The values in the table below are the density, volume per atom and formation energy of 15 crystals that contain tellurium, calculated with PET-MAD-S 1.6 using UPET.

```
crystal,structure,density (g/cm³),volume per atom (Å³),formation energy (eV/atom)
SnPb4Te2SeS2,Imm2,7.37,30.3,-0.5308
Sn4Te3SeS4,R3m,5.23,28.2,-0.3387
MgCd4Te3Se2,I-4m2,5.27,32.0,-0.7808
BiSbTe4,C2/m,6.96,33.4,-0.0698
Hg3PbTe2Se2,R3m,9.19,27.6,-0.1969
GeBiSbTe4,I-4m2,6.59,32.9,-0.0223
Ag2HgSnTe2S2,Fmm2,6.09,29.1,-0.2267
ZrSnTe4,P-4m2,6.22,32.1,-0.3793
Zn5CdTe5Se,P3m1,5.60,28.6,-0.6047
Zn5CdTe5S,P3m1,5.48,28.0,-0.6011
Mg4CdHg5Te10,C2,5.95,34.7,-0.5965
Cd4Te3S,P-4m2,5.52,32.5,-0.6180
AlGa2Cd3Bi3Te3,Cm,6.22,33.7,-0.2917
Au2SnTe3,Imm2,7.60,32.6,-0.0815
ScInGeTe4,Cmme,5.81,30.3,-0.5684
```

The highest density belongs to Hg3PbTe2Se2 and the lowest density belongs to Sn4Te3SeS4, with values of 9.19 g/cm³ and 5.23 g/cm³. The density and the formation energy broadly go together here, so that a higher density usually comes with a higher formation energy.

Not every pair fits, though. SnPb4Te2SeS2 has a density of 7.37 g/cm³ and Ag2HgSnTe2S2 one of 6.09 g/cm³, so SnPb4Te2SeS2 is the one with the higher density, and still its formation energy of −0.5308 eV/atom is lower than the −0.2267 eV/atom of Ag2HgSnTe2S2. The same happens with Zn5CdTe5Se and Sn4Te3SeS4. At 5.60 g/cm³, Zn5CdTe5Se has a higher density than Sn4Te3SeS4 (5.23 g/cm³), but its formation energy (−0.6047 eV/atom) is still lower than that of Sn4Te3SeS4 (−0.3387 eV/atom). Among the crystals that contain cadmium, of which there are 6, the mean density comes to 5.67 g/cm³. The other crystals have a mean of 6.78 g/cm³. Although the density of Sn4Te3SeS4 (5.23 g/cm³) is close to that of MgCd4Te3Se2 (5.27 g/cm³), the two crystals are quite far apart in formation energy, with −0.3387 eV/atom against −0.7808 eV/atom.